Here 15 crystals of space group Cmmm that contain oxygen are compared by their shear modulus, minimum optical phonon frequency, bulk modulus and density, each value calculated with MACE-MPA-0 as implemented in MACE.

<table>
<tr><th>crystal</th><th>shear modulus (GPa)</th><th>min. optical phonon at Γ (cm⁻¹)</th><th>bulk modulus (GPa)</th><th>density (g/cm³)</th></tr>
<tr><td>SiGeO4</td><td>166.95</td><td>192.32</td><td>245.84</td><td>5.139</td></tr>
<tr><td>TiGeO4</td><td>111.40</td><td>107.64</td><td>188.61</td><td>5.000</td></tr>
<tr><td>La3Al2FeO9</td><td>108.06</td><td>24.93</td><td>180.18</td><td>6.471</td></tr>
<tr><td>Ge2Sn3O10</td><td>98.49</td><td>74.06</td><td>186.35</td><td>6.432</td></tr>
<tr><td>MnCrO4</td><td>89.55</td><td>102.52</td><td>206.08</td><td>4.793</td></tr>
<tr><td>ZrSnO4</td><td>84.89</td><td>115.92</td><td>183.35</td><td>5.811</td></tr>
<tr><td>BaSr2Sn3O9</td><td>83.93</td><td>-83.10</td><td>136.70</td><td>6.368</td></tr>
<tr><td>InAsO4</td><td>82.72</td><td>82.53</td><td>169.18</td><td>6.089</td></tr>
<tr><td>Ir2RuWO8</td><td>75.14</td><td>126.57</td><td>243.54</td><td>9.746</td></tr>
<tr><td>ScTi3O4</td><td>66.12</td><td>-171.42</td><td>214.36</td><td>5.077</td></tr>
<tr><td>PtRuO4</td><td>60.73</td><td>94.76</td><td>191.51</td><td>8.945</td></tr>
<tr><td>Ru3WO8</td><td>59.52</td><td>122.52</td><td>217.30</td><td>7.593</td></tr>
<tr><td>MnPbO4</td><td>57.90</td><td>69.54</td><td>126.86</td><td>7.368</td></tr>
<tr><td>Cr2SO9</td><td>50.17</td><td>-421.73</td><td>96.34</td><td>3.113</td></tr>
<tr><td>LaWO4</td><td>49.06</td><td>36.92</td><td>147.50</td><td>7.117</td></tr>
</table>

Next, set bulk modulus against minimum optical phonon frequency. On the whole, the crystals with a higher bulk modulus are those with a higher minimum optical phonon frequency. ScTi3O4 runs against this trend. Its bulk modulus is higher than that of InAsO4 (214.36 GPa against 169.18 GPa), yet its minimum optical phonon frequency is lower (-171.42 cm⁻¹ against 82.53 cm⁻¹). Likewise, compare PtRuO4 with ZrSnO4. The bulk modulus of PtRuO4 is higher (191.51 GPa versus 183.35 GPa), and still its minimum optical phonon frequency of 94.76 cm⁻¹ is lower than that of ZrSnO4, which is 115.92 cm⁻¹. Both ScTi3O4 and Ru3WO8 have close values of bulk modulus (214.36 GPa and 217.30 GPa), yet ScTi3O4 has a minimum optical phonon frequency of -171.42 cm⁻¹ and Ru3WO8 one of 122.52 cm⁻¹. Of all entries, SiGeO4 shows the highest minimum optical phonon frequency (192.32 cm⁻¹), while Cr2SO9 shows the lowest (-421.73 cm⁻¹). As usual, imaginary phonon frequencies appear in the table with a negative sign. Where one occurs, the structure is not stable in this form.